## Calculated change in volume per atom and distance to the site's neighbours of point defects in crystals that contain barium

The change in volume per atom and distance to the site's neighbours of 15 point defects in crystals that contain barium were calculated with SevenNet-l3i5, using SevenNet, and are collected in the table.

```
crystal      crystal structure                                            defect  change in volume (%)  mean distance to neighbours (Å)
BaTi2PbO6                 Imm2                                          12.5% Fe                 0.143                            2.008
BaZrB2O6                   R-3                        Nb-doped, cell of 40 atoms                −1.057                            2.031
Ba2SrTi3O9                P4mm                        Ga-doped, cell of 30 atoms                −0.823                            2.019
BaTiFe2O6                   R3                        Nb-doped, cell of 40 atoms                 1.434                            2.035
BaSrHfTaO6               F-43m                        Sn-doped, cell of 40 atoms                 0.683                            2.077
BaS                  rock salt                                           12.5% N                −3.199                            3.092
BaSnO3        cubic perovskite                        In-doped, cell of 40 atoms                 1.009                            2.164
Ba3Sr3Pb2O2              P-4m2                                          16.7% Ca                −1.141                            2.539
Cs2BaHfS4                P-3m1                         K-doped, cell of 32 atoms                −0.760                            3.215
BaTiO3                    Pmm2  16.7% C, +1.5% biaxial strain in the (100) plane                 1.572                            2.054
Ba3SrTa2O9              P6_3/m                        Cl-doped, cell of 30 atoms                 2.677                            3.024
Ba2LaSbO6                  R-3                         P-doped, cell of 40 atoms                 3.014                            2.335
BaCaW2O8                   I-4                        In-doped, cell of 48 atoms                 1.035                            2.666
Ba3N                  P6_3/mcm                                          16.7% Ca                −5.766                            2.327
BaLi4Se2I2              P4/mmm                                          12.5% Cl                −0.678                            2.593
```

At 3.014 %, the change in volume per atom of P-doped Ba2LaSbO6 is the largest in the table. That of Ba3N with 16.7% Ca, −5.766 %, is the smallest. The change in volume per atom and the distance to the site's neighbours appear unrelated for these crystals.